Computed mean nearest-neighbour distance and shear modulus of selected crystals that contain indium

The following entries cover 10 crystals that contain indium. Their mean nearest-neighbour distance and shear modulus are calculated values, obtained with MACE-MPA-0 in MACE.

| crystal | structure | mean nearest-neighbour distance (Å) | shear modulus (GPa) |
|---|---|---|---|
| Sc5InN6 | Cmmm | 2.24 | 144 |
| AlGa3In2N6 | Cm | 1.96 | 77 |
| GaInFe2O6 | P-3m1 | 2.02 | 50 |
| GaInP2 | P-4m2 | 2.47 | 36 |
| LuVIn | Fmm2 | 2.94 | 27 |
| InNi2Sb | Pmn2_1 | 2.60 | 27 |
| GaIn5As4P2 | Pm | 2.58 | 24 |
| Mn2ZnIn8Cu | P422 | 2.81 | 21 |
| SrMnIn2 | I4/mmm | 3.09 | 17 |
| Zn2InAgSe4 | Cm | 2.52 | 17 |

Crystals with a higher shear modulus tend to have a smaller mean nearest-neighbour distance, although the relation is not strict. One exception is LuVIn: its shear modulus of 27 GPa is higher than the 17 GPa of Zn2InAgSe4, but its mean nearest-neighbour distance, 2.94 Å, is larger than that of Zn2InAgSe4, 2.52 Å.